**Table: band gap and maximum zone-centre phonon frequency without LO shift of crystals with the zinc-blende structure**

Below are 6 crystals with the zinc-blende structure with their band gap and maximum zone-centre phonon frequency without LO shift. All values were calculated with LDA+SOC in the unnamed plane-wave code.

| crystal | band gap (eV) | max. phonon at Γ, no LO shift (cm⁻¹) |
|---|---|---|
| TiC | 0.3 | 576.83 |
| TaC | 0.0 | 657.88 |
| NbC | 0.0 | 613.65 |
| InP | 0.6 | 303.94 |
| SnC | 0.9 | 565.56 |
| MoC | 0.0 | 597.68 |

The maximum zone-centre phonon frequency without LO shift ranges from 303.94 cm⁻¹ for InP up to 657.88 cm⁻¹ for TaC. The table suggests that the maximum zone-centre phonon frequency without LO shift tends to be lower in crystals whose band gap is larger, at least as a rule. There are exceptions, such as SnC compared with InP. The band gap is larger for SnC, at 0.9 eV rather than 0.6 eV, and yet the maximum zone-centre phonon frequency without LO shift is higher, at 565.56 cm⁻¹ rather than 303.94 cm⁻¹.